We calculated the Debye temperature, maximum zone-centre phonon frequency without LO shift, formation energy and Young's modulus of 18 crystals of space group Cmmm with SevenNet-l3i5, using SevenNet, and collected the results in the table.

```
crystal      elastic Debye temperature (K)  max. phonon at Γ, no LO shift (cm⁻¹)  formation energy (eV/atom)  Young's modulus (GPa)
ScNbO4                                 610                                768.74                      -2.957                    212
Zr2NbSiO8                              630                                738.30                      -2.812                    247
Ba2SrNb3O9                             478                                545.29                      -2.763                    194
NbAlO4                                 702                                768.74                      -2.676                    265
NaLiTa2O6                              553                                870.85                      -2.631                    242
Ba3HfSn2O9                             480                                723.75                      -2.596                    230
Ba3Nb2SnO9                             460                                572.43                      -2.556                    192
Ba3Ru2SnO9                             451                                637.31                      -1.848                    192
Na6BrCl5                               274                                177.12                      -1.809                     33
BaSr2Ru3O9                             438                                564.28                      -1.722                    164
RuGeO4                                 562                                699.24                      -1.235                    227
ZrTa2NbN4                              361                                521.12                      -1.105                    180
MgZnSe2                                197                                285.63                      -0.932                     33
Ta3NbC4                                525                                638.46                      -0.605                    407
Al8Ni5Cu2Ir                            313                                364.29                      -0.604                     89
AlCu2Ir                                331                                369.26                      -0.179                    161
TiMo                                   265                                225.19                      -0.159                     83
TiMo7                                  265                                232.80                      -0.038                    104
```

Start with the extremes: the Debye temperature is highest for NbAlO4, at 702 K, and lowest for MgZnSe2, at 197 K. There is a clear tendency in the table. Crystals whose Debye temperature is higher usually have a maximum zone-centre phonon frequency without LO shift that is higher. NaLiTa2O6 and Zr2NbSiO8 break the rule: Zr2NbSiO8 has a higher Debye temperature (630 K against 553 K) and still a lower maximum zone-centre phonon frequency without LO shift (738.30 cm⁻¹ against 870.85 cm⁻¹).